The following table holds calculated values. It gives the density of states near the Fermi level and shear modulus for 10 crystals that contain hafnium. The calculations used LDA in VASP.

| crystal | DOS within 0.2 eV of the Fermi level (states/eV per atom) | shear modulus (GPa) |
|---|---|---|
| HfVSi2 (Pmmm) | 0.71 | 59 |
| HfIr3 (Cu3Au type) | 0.66 | 176 |
| HfZn3 (Cu3Au type) | 0.58 | 54 |
| HfMoSi2 (Pmm2) | 0.43 | 76 |
| HfCrW2N2 (P4mm) | 0.35 | 169 |
| HfMoCN (P3m1) | 0.34 | 187 |
| HfInCu2 (Heusler) | 0.31 | 59 |
| Hf3TaC4 (Pm-3m) | 0.18 | 214 |
| HfC (rock salt) | 0.14 | 197 |
| HfB2 (P6/mmm) | 0.10 | 264 |

The density of states near the Fermi level ranges from 0.10 states/eV per atom for HfB2 to 0.71 states/eV per atom for HfVSi2. As a rule, a higher density of states near the Fermi level goes with a lower shear modulus in this table.

HfIr3 and HfInCu2 form an exception. HfIr3 has the higher density of states near the Fermi level of the two, with 0.66 states/eV per atom against 0.31 states/eV per atom. Its shear modulus, however, is higher, with 176 GPa against 59 GPa. The 3 crystals that contain carbon have a mean density of states near the Fermi level of 0.22 states/eV per atom. The remaining crystals have a mean of 0.45 states/eV per atom.